Computed mean nearest-neighbour distance and Debye temperature for crystals of space group R3m

The mean nearest-neighbour distance and Debye temperature in this table rest on calculations with PET-OMat-S+D3(BJ) in UPET 0.3.1 and cover 16 crystals of space group R3m.

| crystal | mean nearest-neighbour distance (Å) | elastic Debye temperature (K) |
|---|---|---|
| In7Sb3As4 | 2.6942 | 197.09 |
| AlInBiAs | 2.5783 | 213.34 |
| Al7Sb3As4 | 2.5075 | 323.60 |
| HgCdSe2 | 2.6615 | 155.66 |
| Cd3HgSe3S | 2.5936 | 168.06 |
| Cd3HgTe3S | 2.6655 | 151.85 |
| AlIn3Sb3P | 2.5889 | 224.89 |
| GaAlP2 | 2.3579 | 471.67 |
| InBSbP | 2.1825 | 334.11 |
| ZnAlSbTe | 2.6311 | 247.42 |
| Ga7Sb3As4 | 2.5079 | 276.18 |
| TiSi8SnC10 | 1.8981 | 857.13 |
| AlInBiP | 2.5038 | 232.53 |
| Zn2HgS3 | 2.3615 | 261.28 |
| BiSb7Te12 | 3.0249 | 158.63 |
| Al3In2SbAs4 | 2.5320 | 283.43 |

Of all entries, TiSi8SnC10 has the highest Debye temperature (857.13 K) and Cd3HgTe3S the lowest Debye temperature (151.85 K). As a rule, the Debye temperature is lower where the mean nearest-neighbour distance is larger, with some exceptions. ZnAlSbTe runs against this trend. Its mean nearest-neighbour distance is larger than that of AlInBiAs (2.6311 Å against 2.5783 Å), yet its Debye temperature is higher (247.42 K against 213.34 K). Al3In2SbAs4 and AlInBiP also break the tendency. The mean nearest-neighbour distance of Al3In2SbAs4 is larger (2.5320 Å against 2.5038 Å), but its Debye temperature is higher, at 283.43 K against 232.53 K. Averaged over the 3 crystals that contain cadmium, the Debye temperature is 158.52 K. The remaining crystals average 313.95 K. In the series Al7Sb3As4 323.60 K, Ga7Sb3As4 276.18 K, In7Sb3As4 197.09 K, one element moves down its group of the periodic table, and the Debye temperature falls at each step.